Table of band gaps, calculated with WC in FLEUR, covering 10 crystals of space group P3m1 that contain selenium. Structures were relaxed beforehand with PBE. The mean atomic mass is not a calculated result but follows from the formula.

| crystal | band gap (eV) | mean atomic mass (u) |
|---|---|---|
| Hg4Te3Se | 0.00 | 158 |
| Hg2TeSe | 0.00 | 152 |
| ZnHgTeSe | 0.00 | 118 |
| HgCdSe2 | 0.00 | 118 |
| Cd3Sn3Se5S | 0.52 | 93 |
| Cd6Se5S | 0.43 | 92 |
| Ni2Pd2Te2SeS | 0.00 | 87 |
| ZnBeTeSe | 1.18 | 70 |
| MgZn2Se3 | 1.26 | 65 |
| Zn5CdSe2S4 | 1.13 | 60 |

There is a general tendency here for a larger band gap to go with a lower mean atomic mass. Against the trend, Cd3Sn3Se5S has a mean atomic mass of 93 u, higher than the 87 u of Ni2Pd2Te2SeS, even though its band gap of 0.52 eV is larger than the 0.00 eV of Ni2Pd2Te2SeS.